Calculations with GFN1-xTB in tblite 0.8.0 gave the lattice parameter a and elastic constant C12 shown below for 12 crystals of space group Fm-3m. The mean atomic mass is not a calculated result. It follows from the chemical formula.

```
crystal	mean atomic mass (u)	a (Å)	C12 (GPa)
ZnAg6Cl8	66.4	11.045	38.7
AlPd7	96.5	7.900	133.2
TiRh7	96.0	7.683	127.7
Rh7W	113.0	7.727	156.1
MgAg6Cl8	63.7	10.998	38.7
TiIr7	174.2	7.822	122.4
Ir7W	191.2	7.875	145.3
CdAg6Cl8	69.5	11.046	37.5
Rh7Sn	104.9	7.643	163.6
Pt7Sb	185.9	7.974	237.5
Pt7Sn	185.5	8.106	190.8
Ir7Sb	183.4	7.680	143.5
```

Sorting by mean atomic mass shows a tendency: a higher mean atomic mass is usually paired with a higher elastic constant C12. One exception is Ir7Sb against Rh7Sn: Ir7Sb has the higher mean atomic mass (183.4 u against 104.9 u), yet its elastic constant C12 is lower (143.5 GPa against 163.6 GPa). The elastic constant C12 is highest for Pt7Sb, at 237.5 GPa, and lowest for CdAg6Cl8, at 37.5 GPa. Pt7Sb and Ir7Sb have nearly the same mean atomic mass (185.9 u and 183.4 u) but clearly different elastic constants C12 (237.5 GPa and 143.5 GPa). The 3 crystals that contain chlorine have a mean elastic constant C12 of 38.3 GPa. The others average 157.8 GPa.